The following table gives densities of states near the Fermi level for 9 crystals that contain phosphorus. These are calculated values, obtained with VASP 6.6.1 at the revTPSS level. The geometries used here are those obtained from an earlier relaxation with PBEsol. Mean atomic masses are taken from the formulae rather than from the calculations.

\begin{tabular}{lrrr}
\hline
crystal & structure & DOS within 0.2 eV of the Fermi level (states/eV per atom) & mean atomic mass (u) \\
\hline
AlPN2 & P-4m2 & 0.2 & 21 \\
V6PN2 & P-31m & 0.7 & 41 \\
Ti2NbP2C & P3m1 & 0.6 & 44 \\
Ga3AsPN & P3m1 & 0.1 & 55 \\
Cu3AsP & P-6m2 & 0.8 & 59 \\
MoP & P6\_3/mmc & 0.4 & 63 \\
InP & I4/mcm & 0.5 & 73 \\
AlInSbP & Pmm2 & 0.4 & 74 \\
LaPd2P2 & I4/mmm & 0.3 & 83 \\
\hline
\end{tabular}

In this table there is no clear relationship between mean atomic mass and density of states near the Fermi level. Cu3AsP shows the highest density of states near the Fermi level in the table, at 0.8 states/eV per atom, whilst Ga3AsPN shows the lowest, at 0.1 states/eV per atom.